**Table of maximum shift of a host atom and density of states near the Fermi level for boron interstitials in crystals that contain copper**

This table covers 8 boron interstitials in crystals that contain copper. Its columns hold the maximum shift of a host atom and density of states near the Fermi level, which we obtain from PBEsol calculations in VASP.

```
crystal,crystal structure,defect,max. shift of a host atom (Å),DOS within 0.4 eV of the Fermi level (states/eV per atom)
LaYCu2Sb4,P4mm,"B interstitial, cell of 33 atoms",0.30,0.262
MgCuSn,half-Heusler,"B interstitial, cell of 25 atoms",0.44,0.306
Al6Cu,C2/m,"B interstitial, cell of 36 atoms",0.21,0.374
Al5CuMo2,P4/mmm,"B interstitial, cell of 33 atoms",0.15,0.211
Al4CuRu,P4/mmm,"B interstitial, cell of 25 atoms",0.19,0.351
Cu,hcp,"B interstitial, cell of 37 atoms",0.14,0.316
Ti2AlCu,P4/mmm,"B interstitial, cell of 33 atoms",0.17,0.964
ZrCu5,F-43m,"B interstitial, cell of 25 atoms",0.50,0.398
```

The density of states near the Fermi level is highest for the B interstitial in Ti2AlCu and lowest for the B interstitial in Al5CuMo2: 0.964 states/eV per atom against 0.211 states/eV per atom. In this table, the density of states near the Fermi level and the maximum shift of a host atom show no clear relation.